Crystals of space group Cc compared by density, effective electron mass, band gap and effective hole mass

This entry covers 12 crystals of space group Cc. Their density, effective electron mass, band gap and effective hole mass were calculated with PBEsol, using VASP.

| crystal | density (g/cm³) | electron mass (mₑ) | band gap (eV) | hole mass (mₑ) |
|---|---|---|---|---|
| RbCdH2I3O | 4.15 | 0.30 | 2.60 | 0.81 |
| Al2Se3 | 3.94 | 0.19 | 1.83 | 1.04 |
| MgZnTeSe | 4.51 | 0.13 | 1.71 | 0.34 |
| MgZn3Se4 | 4.77 | 0.12 | 1.50 | 0.33 |
| AlGaSe3 | 4.54 | 0.16 | 1.45 | 0.40 |
| CdAgAsS3 | 5.06 | 0.41 | 1.44 | 0.88 |
| Ga2CdO4 | 5.65 | 0.20 | 0.99 | 0.85 |
| Li2SnTe3 | 4.51 | 0.45 | 0.98 | 0.38 |
| LiAgSe3C | 4.88 | 1.82 | 0.76 | 0.77 |
| MgAg2GeTeS3 | 4.75 | 0.16 | 0.70 | 0.52 |
| AlGaInAs3 | 4.94 | 0.04 | 0.58 | 0.10 |
| GaB2Sb3 | 6.03 | 0.28 | 0.30 | 0.17 |

The band gap tends to fall as the density rises. Some crystals do not follow this. CdAgAsS3 and MgAg2GeTeS3 do not fit the tendency. The density is 5.06 g/cm³ for CdAgAsS3 and 4.75 g/cm³ for MgAg2GeTeS3. The band gap is 1.44 eV for CdAgAsS3 and 0.70 eV for MgAg2GeTeS3, so the band gap of CdAgAsS3 is larger. Likewise, MgZn3Se4 has a higher density than Li2SnTe3, at 4.77 g/cm³ compared with 4.51 g/cm³. Its band gap of 1.50 eV is nevertheless larger than the 0.98 eV of Li2SnTe3. The density ranges from 3.94 g/cm³ for Al2Se3 to 6.03 g/cm³ for GaB2Sb3.